The table below gives the calculated minimum direct gap, ionisation energy and electron affinity of 10 films that contain oxygen, obtained with HSE06@PBE in GPAW. The crystal structures had been relaxed beforehand with PBE.

```
crystal	crystal structure	film	minimum direct gap (eV)	ionisation energy (eV)	electron affinity (eV)
Bi2SeO2(101)	I4/mmm	7.5 Å	2.604	5.357	2.9
MgZnO2(11-20)	P-6m2	8.8 Å	3.857	6.305	3.4
AlAuO2(10-10)	P6_3/mmc	12.7 Å	2.120	5.375	4.2
BaCO3(11-20)	R3m	5.4 Å	5.669	6.688	1.1
NbInO4(001)	P2/c	7.8 Å	4.275	7.813	3.5
ZrHfO4(010)	Pmmn	3.6 Å	5.596	7.407	1.9
SnO2(100)	rutile	9.6 Å	2.981	9.331	6.5
SiGeO4(110)	I4_1md	8.7 Å	4.607	9.804	5.2
CaO(110)	rock salt	3.4 Å	3.720	5.056	1.3
Ga2Ge2O7(001)	C2/c	13.9 Å	4.471	8.737	4.3
```

At the top end, SiGeO4(110) reaches an ionisation energy of 9.804 eV, and at the bottom end CaO(110) has 5.056 eV. In most cases a crystal with a larger electron affinity also has a higher ionisation energy. The tendency does not hold for Bi2SeO2(101) against BaCO3(11-20): the electron affinity is larger for Bi2SeO2(101) (2.9 eV against 1.1 eV), whereas its ionisation energy is lower (5.357 eV against 6.688 eV).